**Crystals of space group P31m that contain phosphorus: transverse speed of sound, lattice parameter a and estimated Vickers hardness**

Listed below are 18 crystals of space group P31m that contain phosphorus together with their transverse speed of sound, lattice parameter a and estimated Vickers hardness. All values were calculated with PBE using VASP 6.6.1.

```
crystal        transverse speed of sound (km/s)  a (Å)  estimated Vickers hardness (GPa)
B6AsP2N3                                  6.658   5.08                             24.60
B6As2PN3                                  5.652   5.15                             20.15
B6Sb3AsP2                                 4.537   6.05                             15.89
B6Sb3As2P                                 4.370   6.11                             15.48
Ga6PN5                                    3.994   5.77                             13.28
Al5InP6                                   3.925   6.81                              6.47
Al6As3P2N                                 3.794   6.63                              7.00
Al6As3PN2                                 3.768   6.39                              7.38
Al3Ga2InP6                                3.645   6.82                              6.67
Ga6P5N                                    3.584   6.53                              8.28
Al2Ga3InP3N3                              3.539   6.18                              8.23
Al3GaIn2P6                                3.417   6.91                              6.13
Al3Ga3Sb3AsP2                             2.865   7.19                              5.31
Al3Ga3Sb3As2P                             2.782   7.24                              5.18
GaIn5P6                                   2.715   7.19                              5.03
Al3In3SbAs3P2                             2.664   7.26                              4.69
Al3In3Sb2As3P                             2.500   7.42                              4.31
In6SbAs2P3                                2.248   7.51                              3.83
```

Crystals with a larger lattice parameter a tend to have a lower estimated Vickers hardness. This does not hold for every pair. B6Sb3AsP2 has a larger lattice parameter a than Ga6PN5 (6.05 Å against 5.77 Å), but a higher estimated Vickers hardness (15.89 GPa against 13.28 GPa). The lattice parameter a of In6SbAs2P3, 7.51 Å, is the largest value in the table. At the other end, 5.08 Å is obtained for B6AsP2N3. Averaged over the 4 crystals that contain boron, the lattice parameter a is 5.60 Å. For the remaining crystals, the average is 6.85 Å. Whether every one of these crystals can actually be made is not shown by such calculations, and some are known only on paper.